# Calculated distance to the site's neighbours, change in volume per atom and substitution energy for antimony-doped crystals that contain tellurium

Calculated distance to the site's neighbours, change in volume per atom and substitution energy are given for 11 antimony-doped crystals that contain tellurium. The calculations were done with PBEsol in GPAW.

| crystal | crystal structure | defect | mean distance to neighbours (Å) | change in volume (%) | substitution energy (eV) |
|---|---|---|---|---|---|
| Sn3TeSe2 | P-3m1 | Sb-doped, cell of 24 atoms | 3.0367 | -0.9 | 0.726 |
| Cd5HgTe3S3 | P3m1 | Sb-doped, cell of 36 atoms | 2.7306 | -0.2 | 1.435 |
| GeSnTe2 | R3m | Sb-doped, cell of 32 atoms | 3.0656 | 0.5 | 0.535 |
| GeTe | R3m | Sb-doped, +1% biaxial strain in the (0001) plane, cell of 32 atoms | 2.8947 | -1.2 | 0.660 |
| CdHg2Te2Se | P3m1 | Sb-doped, cell of 24 atoms | 2.7254 | 1.0 | 1.033 |
| CdTe | Imm2 | Sb-doped, +1% biaxial strain in the (110) plane, cell of 32 atoms | 2.7405 | -0.4 | 1.473 |
| SnPb3Te4 | P4/mmm | Sb-doped, cell of 32 atoms | 3.1267 | -0.7 | 1.077 |
| RuTe2 | Pa-3 | Sb-doped, cell of 24 atoms | 2.9251 | 5.4 | 2.567 |
| Ga7Te10 | R32 | Sb-doped, cell of 34 atoms | 2.6304 | -0.4 | 0.830 |
| Te2S | C2 | Sb-doped, cell of 24 atoms | 2.5459 | -1.2 | -0.030 |
| Mg2Cd4Te3Se3 | P3m1 | Sb-doped, cell of 36 atoms | 2.9067 | 1.3 | 2.184 |

A tendency is seen between change in volume per atom and substitution energy. Where the change in volume per atom is larger, the substitution energy is mostly higher too. Sb-doped GeSnTe2 is an exception. Its change in volume per atom is larger than that of Sb-doped SnPb3Te4 (0.5 % against -0.7 %). Yet its substitution energy, 0.535 eV, is lower than that of Sb-doped SnPb3Te4, 1.077 eV. At the top of the range in substitution energy stands Sb-doped RuTe2, with 2.567 eV. At the bottom stands Sb-doped Te2S, with -0.030 eV.

The defects are neutral. Their energies are given for atoms exchanged with the pure elements.